# The density and mean nearest-neighbour distance of crystals that contain silicon from calculation

Gathered in the table are 14 crystals that contain silicon, together with their density and mean nearest-neighbour distance as calculated with VASP 6.6.1 using r2SCAN. Unlike the other entries, the mean atomic mass is taken from the formula rather than from the calculations.

| crystal | structure | density (g/cm³) | mean atomic mass (u) | mean nearest-neighbour distance (Å) |
|---|---|---|---|---|
| Y12SiO20 | I23 | 5.689 | 42.9 | 2.106 |
| FeRuSi4 | Pmma | 5.605 | 44.9 | 2.335 |
| ZnSiAsP | P-4 | 4.113 | 49.8 | 2.324 |
| Si3Ge3SnC | Pmm2 | 4.638 | 54.1 | 2.218 |
| Co2SiGe | P2_1 | 8.065 | 54.6 | 2.319 |
| Si2Ge2SnC | P3m1 | 4.697 | 55.4 | 2.215 |
| Ni3PtSi4 | Cmc2_1 | 7.867 | 60.4 | 2.302 |
| SiGe3 | P-3m1 | 4.620 | 61.5 | 2.424 |
| BaSi2 | Pnma | 3.633 | 64.5 | 2.731 |
| WMoSi2Ge2 | Amm2 | 9.361 | 80.2 | 2.615 |
| V2NiPt5Si8 | Pm | 9.723 | 85.0 | 2.405 |
| HfSi2GeTe8 | P3m1 | 2.781 | 110.7 | 2.536 |
| NiPt4W2Si5 | Pm | 12.699 | 112.3 | 2.427 |
| Pt3IrSi2Ge2 | Pm | 13.133 | 122.4 | 2.436 |

The data suggest that the mean nearest-neighbour distance is generally larger in crystals whose mean atomic mass is higher. A counterexample is provided by Si2Ge2SnC, whose mean atomic mass is higher than that of FeRuSi4 (55.4 u against 44.9 u) while its mean nearest-neighbour distance is smaller (2.215 Å against 2.335 Å). The largest mean nearest-neighbour distance in the set belongs to BaSi2 (2.731 Å), and the smallest to Y12SiO20 (2.106 Å).